# Calculated distance to the site's neighbours, substitution energy and change in volume per atom of point defects in crystals that contain tin

The table below lists the distance to the site's neighbours, substitution energy and change in volume per atom of 14 point defects in crystals that contain tin. All values were calculated with PBE+D3(BJ) in the unnamed code.

| crystal | crystal structure | defect | mean distance to neighbours (Å) | substitution energy (eV) | change in volume (%) |
|---|---|---|---|---|---|
| ZnSn3O4 | Pmm2 | Cl-doped, cell of 32 atoms | 2.34 | 1.76 | 5.161 |
| TaSnSe4 | P-3m1 | Bi-doped, cell of 24 atoms | 2.83 | 1.32 | 4.736 |
| SnS2 | CdI2 type | I-doped, +1.6% biaxial strain in the (0001) plane, cell of 27 atoms | 3.00 | 0.44 | 4.615 |
| TiSnS4 | P2/m | Bi-doped, cell of 24 atoms | 2.72 | 3.47 | 3.907 |
| CdSn2O3 | C2/m | Cl-doped, cell of 36 atoms | 2.85 | 1.84 | 3.744 |
| Zr2Sn2Se5S3 | Cm | Br-doped, cell of 24 atoms | 2.88 | -0.47 | 0.979 |
| GeSnS4 | I4_1/a | Al-doped, cell of 60 atoms | 2.26 | -0.94 | 0.152 |
| HfSnSe2S2 | P3m1 | Sb-doped, cell of 24 atoms | 2.90 | 3.06 | -0.258 |
| TaSnSe2S2 | Pm | P-doped, cell of 24 atoms | 2.57 | 1.57 | -0.403 |
| HfSnS4 | P-3m1 | In-doped, cell of 24 atoms | 2.61 | 0.84 | -1.072 |
| ZrSnSe2S2 | P2/m | P-doped, cell of 24 atoms | 2.61 | 1.71 | -1.491 |
| WMo2SnTe8 | Pm | P-doped, cell of 24 atoms | 2.45 | 0.29 | -1.539 |
| PtSnTe4 | P2/m | Ga-doped, cell of 24 atoms | 2.85 | -0.11 | -1.689 |
| SnSeS | P2/m | P-doped, cell of 24 atoms | 2.61 | 1.76 | -3.546 |

The substitution energy does not follow the change in volume per atom in any clear way for these crystals. The substitution energy runs from -0.94 eV for Al-doped GeSnS4 up to 3.47 eV for Bi-doped TiSnS4.